Calculated density and mean nearest-neighbour distance of crystals of two elements

For 14 crystals of two elements, the density and mean nearest-neighbour distance were calculated with PBEsol using CP2K, and the results are given below. Unlike the other columns, the mean atomic mass follows directly from each formula.

| crystal | structure | density (g/cm³) | mean nearest-neighbour distance (Å) | mean atomic mass (u) |
|---|---|---|---|---|
| AlCo | CsCl type | 6.36 | 2.44 | 43.0 |
| SiGe | Cm | 3.82 | 2.39 | 50.4 |
| In2S3 | R-3c | 4.86 | 2.57 | 65.2 |
| In2O | Pn-3m | 6.29 | 2.19 | 81.9 |
| Ga3Ag2 | P-3m1 | 7.59 | 2.66 | 85.0 |
| PdSe2 | Pa-3 | 7.41 | 2.52 | 88.1 |
| NiSn | NiAs type | 8.43 | 2.58 | 88.7 |
| ZnTe | P6_3mc | 5.63 | 2.64 | 96.5 |
| TaAl | Cmmm | 10.49 | 2.80 | 104.0 |
| SiSn7 | P3m1 | 5.16 | 2.78 | 107.4 |
| LuIn3 | Cu3Au type | 9.25 | 3.21 | 129.9 |
| Ta3Cu2 | P-3m1 | 13.59 | 2.59 | 134.0 |
| Ta3Si | Pm-3n | 14.49 | 2.61 | 142.7 |
| TiW3 | Fm-3m | 16.03 | 2.72 | 149.8 |

Crystals with a higher density mostly have a higher mean atomic mass as well. Ga3Ag2 departs from this pattern relative to SiSn7. Its density is higher, 7.59 g/cm³ against 5.16 g/cm³, while its mean atomic mass is lower, 85.0 u against 107.4 u. The lower density of SiSn7 compared with Ga3Ag2 comes from the room its atoms take up. Its volume per atom is 34.58 Å³ against 18.60 Å³, which more than offsets the heavier atoms of SiSn7, since density is mass over volume per atom.